**Calculated mean nearest-neighbour distance and surface energy of films that contain carbon**

The table below lists 7 films that contain carbon with their mean nearest-neighbour distance and surface energy. All values were calculated with MACE-MPA-0 in MACE.

| crystal | crystal structure | film | mean nearest-neighbour distance (Å) | surface energy (J/m²) |
|---|---|---|---|---|
| TaNbC2(11-20) | R-3m | 4.7 Å | 2.181 | 2.792 |
| TiTa2C3(001) | Immm | 14.1 Å | 2.173 | 3.177 |
| WMo4C5(010) | Amm2 | 21.7 Å | 2.167 | 3.343 |
| Ta2VC3(10-10) | P-3m1 | 10.8 Å | 2.075 | 2.695 |
| HfMoCN(11-20) | P3m1 | 5.9 Å | 2.057 | 2.040 |
| VMnC(100) | I-4m2 | 5.9 Å | 1.965 | 2.078 |
| TiCrCN(11-20) | R3m | 8.9 Å | 1.940 | 2.273 |

Among these crystals, WMo4C5(010) has the highest surface energy (3.343 J/m²) and HfMoCN(11-20) the lowest (2.040 J/m²). On the whole, a larger mean nearest-neighbour distance goes with a higher surface energy in this table. Expect some exceptions. Not every pair follows this. For TaNbC2(11-20) the mean nearest-neighbour distance is 2.181 Å and the surface energy is 2.792 J/m². For WMo4C5(010) they are 2.167 Å and 3.343 J/m². So the larger mean nearest-neighbour distance here comes with the lower surface energy. The 3 crystals that contain tantalum have a mean surface energy of 2.888 J/m². For the others the mean is 2.433 J/m².